**Crystals of three elements: Young's modulus, bulk modulus and minimum optical phonon frequency**

For 8 crystals of three elements, the Young's modulus, bulk modulus and minimum optical phonon frequency below were computed with MACE-MPA-0 using MACE.

```
crystal	structure	Young's modulus (GPa)	bulk modulus (GPa)	min. optical phonon at Γ (cm⁻¹)
Sc4Al3N7	R3m	349	219.7	92.9
Co3Ni2Ru5	Cmmm	341	260.8	99.8
ZnNi3Ru2	P4/mmm	256	211.3	52.4
LaPbB12	P4/mmm	236	183.9	62.3
HfWO5	Pmn2_1	178	172.8	35.2
TiAgPd2	Pmmn	130	147.2	88.0
Zn6CuO7	R3m	96	126.8	36.1
Y2Te2O	P-6m2	18	50.1	13.3
```

The minimum optical phonon frequency is highest for Co3Ni2Ru5, at 99.8 cm⁻¹, and lowest for Y2Te2O, at 13.3 cm⁻¹. In most pairs of crystals, the one with the higher minimum optical phonon frequency also has the higher bulk modulus.

The trend fails for TiAgPd2 against ZnNi3Ru2. With the higher minimum optical phonon frequency (88.0 cm⁻¹ against 52.4 cm⁻¹), TiAgPd2 has the lower bulk modulus (147.2 GPa against 211.3 GPa). Averaged over the 3 crystals that contain oxygen, the minimum optical phonon frequency is 28.2 cm⁻¹, against 79.1 cm⁻¹ for the remainder.